### Net spin moment per atom and mean nearest-neighbour distance in sheets that contain vanadium, calculated values

The table lists 11 sheets that contain vanadium. For each crystal it gives the net spin moment per atom and mean nearest-neighbour distance. All values were calculated with PBE+D3(BJ) in VASP 6.6.1.

\begin{tabular}{lrrr}
\hline
crystal & form & net moment per atom (μB) & mean nearest-neighbour distance (Å) \\
\hline
VMn2SbTe5 & single layer & 1.26 & 2.82 \\
VCl3 & 2 layers & 0.50 & 2.37 \\
VS2 & 4 layers & 0.27 & 2.34 \\
VTe2 & parallel, Te over a deeper Te & 0.21 & 2.68 \\
VAsBr & 3 layers & 0.21 & 2.51 \\
VRhGe2Te6 & 2 layers & 0.20 & 2.59 \\
HfVS4 & 2 layers & 0.17 & 2.41 \\
VSnSeS3 & single layer & 0.14 & 2.43 \\
ScVTe10 & single layer & 0.07 & 2.83 \\
VSbN2Cl2 & 2 layers & 0.05 & 2.24 \\
VMoTeS3 & single layer & 0.00 & 2.42 \\
\hline
\end{tabular}

No clear link between the net spin moment per atom and the mean nearest-neighbour distance appears in this table.